The table lists 13 films that contain zinc. For each one it gives the band gap and mean nearest-neighbour distance. All values were calculated with PBE in GPAW.

| crystal | crystal structure | film | band gap (eV) | mean nearest-neighbour distance (Å) |
|---|---|---|---|---|
| ScZn2Cd(0001) | – | 7 Å, Zn at the surface | 0.000 | 2.9131 |
| K4ZnP2(11-20) | R-3m | 14.1 Å | 0.463 | 2.7971 |
| ZnCu2(100) | C2/m | 15.7 Å | 0.000 | 2.5563 |
| ZnHgTeSe(11-20) | R3m | 4.4 Å | 1.754 | 2.5332 |
| ZnSnAsP(11-20) | R3m | 8.3 Å | 0.372 | 2.4677 |
| ZnNi2Cu(110) | Heusler | 8.1 Å | 0.000 | 2.4599 |
| ZnGeAs2(110) | I-42d | 10.2 Å | 0.439 | 2.4490 |
| ZnHgSeS(11-20) | R3m | 6.2 Å | 1.300 | 2.3896 |
| ZnHgS2(11-20) | R3m | 8.1 Å | 1.386 | 2.3654 |
| Zn4TeSeS2(010) | Cm | 4.0 Å | 2.590 | 2.3328 |
| YZnAsO(100) | P4/nmm | 4.0 Å | 1.008 | 2.2769 |
| CaMgZnO3(001) | – | 9 Å, Ca at the surface | 1.343 | 2.1259 |
| Zn3SO2(100) | Imm2 | 6.9 Å | 1.792 | 1.9898 |

As a rule, a larger band gap comes with a smaller mean nearest-neighbour distance. There may be exceptions. Take K4ZnP2(11-20) and ZnNi2Cu(110). The band gap of K4ZnP2(11-20) is larger (0.463 eV vs. 0.000 eV), but its mean nearest-neighbour distance is larger (2.7971 Å vs. 2.4599 Å). This goes against the trend. Compare ZnHgTeSe(11-20) with YZnAsO(100) as well. The band gap is 1.754 eV for ZnHgTeSe(11-20) and 1.008 eV for YZnAsO(100). So ZnHgTeSe(11-20) has the larger band gap. But the mean nearest-neighbour distance of ZnHgTeSe(11-20) (2.5332 Å) is larger than that of YZnAsO(100) (2.2769 Å). This is a further exception.